Films with (11-20) faces: minimum direct gap, electron affinity and ionisation energy

Listed here are 7 films with (11-20) faces together with their minimum direct gap, electron affinity and ionisation energy, each obtained from an LDA calculation in CP2K. Before these calculations, the structures were relaxed with PBE.

<table>
<tr><th>crystal</th><th>crystal structure</th><th>film</th><th>minimum direct gap (eV)</th><th>electron affinity (eV)</th><th>ionisation energy (eV)</th></tr>
<tr><td>Si2GeC(11-20)</td><td>P3m1</td><td>3.5 Å</td><td>0.67</td><td>4.35</td><td>4.97</td></tr>
<tr><td>MgZnSeS(11-20)</td><td>P3m1</td><td>6.0 Å</td><td>2.50</td><td>3.70</td><td>6.19</td></tr>
<tr><td>Si3GeSn2(11-20)</td><td>P3m1</td><td>8.4 Å, H-capped</td><td>1.15</td><td>3.45</td><td>4.54</td></tr>
<tr><td>Tl3ICl2(11-20)</td><td>P-6m2</td><td>6.9 Å</td><td>2.28</td><td>3.38</td><td>5.66</td></tr>
<tr><td>SiSn(11-20)</td><td>P3m1</td><td>4.3 Å, H-capped</td><td>1.91</td><td>3.25</td><td>5.10</td></tr>
<tr><td>Ge2Sn(11-20)</td><td>P-3m1</td><td>4.3 Å, H-capped</td><td>1.90</td><td>3.24</td><td>4.83</td></tr>
<tr><td>SiGe(11-20)</td><td>P3m1</td><td>8.0 Å, H-capped</td><td>1.22</td><td>3.22</td><td>4.44</td></tr>
</table>

Among these crystals, MgZnSeS(11-20) has the largest minimum direct gap, at 2.50 eV, and Si2GeC(11-20) the smallest, at 0.67 eV. Taken as a whole, the table shows a tendency for the ionisation energy to be higher in crystals whose minimum direct gap is larger. SiGe(11-20) goes against this trend. Its minimum direct gap is larger than that of Si2GeC(11-20), 1.22 eV against 0.67 eV. Yet its ionisation energy is lower, 4.44 eV against 4.97 eV. The 4 crystals that contain germanium have a mean minimum direct gap of 1.23 eV, and the others one of 2.23 eV.